Calculations with LDA, carried out in Quantum ESPRESSO 7.5, yielded the minimum direct gaps of the 13 crystals that contain oxygen shown in the table. The structures used had been relaxed beforehand with rev-vdW-DF2. The mean atomic mass is not a result of the calculations but follows from the chemical formula.

```
crystal    structure  minimum direct gap (eV)  mean atomic mass (u)
PbO           P4/nmm                    2.138                   112
BaPbO2          Pma2                    1.677                    94
SnPbO2        P4/nmm                    1.579                    89
GePbO2            Pc                    2.256                    78
MgCdPb2O4       P4mm                    1.506                    77
ZnPtO2        P4/nmm                    0.780                    73
SnO             Cmce                    1.603                    67
CdSnO2          P4mm                    1.124                    66
PbHClO          C2/m                    2.704                    65
MgSn2O3         P4mm                    1.648                    52
WMo3O8         P-6m2                    1.279                    50
WMoO6         Pmc2_1                    2.262                    47
LiSbO2          P4mm                    1.744                    40
```

- No consistent connection is found here between mean atomic mass and minimum direct gap.
- CdSnO2 and PbHClO are nearly alike in mean atomic mass (66 u and 65 u) yet differ clearly in minimum direct gap (1.124 eV and 2.704 eV).
- For the 6 crystals that contain lead, the mean minimum direct gap amounts to 1.977 eV. For all others it is 1.491 eV.
- The minimum direct gap ranges from 0.780 eV for ZnPtO2 to 2.704 eV for PbHClO.